### Calculated mean nearest-neighbour distance and bulk modulus of crystals that contain lanthanum

Below are 16 crystals that contain lanthanum. Their mean nearest-neighbour distance and bulk modulus were calculated with SevenNet-0. The program was SevenNet. Note the difference between the columns. The mean atomic mass follows from the formula, not from the calculations.

\begin{tabular}{lrrr}
\hline
crystal & mean atomic mass (u) & mean nearest-neighbour distance (Å) & bulk modulus (GPa) \\
\hline
LaCeCd3Pb3 (P-4m2) & 154.73 & 3.40 & 52 \\
LaAl2Pb2 (P-3m1) & 121.45 & 3.02 & 43 \\
LaCeCu2Sn2 (P-3m1) & 107.26 & 2.86 & 60 \\
LaAs (NiAs type) & 106.92 & 3.11 & 59 \\
LaZn (CsCl type) & 102.14 & 3.26 & 50 \\
LaCe2O3 (P-3m1) & 77.86 & 2.50 & 135 \\
LaNi2SiGe (I4mm) & 71.40 & 2.52 & 113 \\
LaSmCl6 (P-6) & 62.75 & 2.91 & 33 \\
LaMnCoSi2 (I-4m2) & 61.79 & 2.50 & 102 \\
KLaCd2O4 (P4/mmm) & 58.35 & 2.35 & 50 \\
LaYTi2S6 (Fm-3m) & 51.59 & 2.49 & 107 \\
LaCuO3 (cubic perovskite) & 50.09 & 2.10 & 177 \\
La3Y3Nb2O14 (Pm) & 49.69 & 2.13 & 105 \\
LaGdAs2O8 (I-4m2) & 47.83 & 1.84 & 112 \\
LaYNi2O6 (P4/mmm) & 44.12 & 2.06 & 161 \\
LaYSc2O6 (R3) & 41.37 & 2.16 & 116 \\
\hline
\end{tabular}

The bulk modulus ranges from 33 GPa for LaSmCl6 to 177 GPa for LaCuO3. Crystals with a larger mean nearest-neighbour distance mostly have a lower bulk modulus.

An exception is LaCe2O3. Its mean nearest-neighbour distance of 2.50 Å is larger than the 2.13 Å of La3Y3Nb2O14. Its bulk modulus of 135 GPa is higher than the 105 GPa of La3Y3Nb2O14. The mean nearest-neighbour distance of LaCuO3 is 2.10 Å, close to the 2.13 Å of La3Y3Nb2O14. Yet the bulk modulus of LaCuO3 is 177 GPa, while that of La3Y3Nb2O14 is 105 GPa. Keep in mind that some of these crystals exist only on paper. The calculations do not show which of them can be made.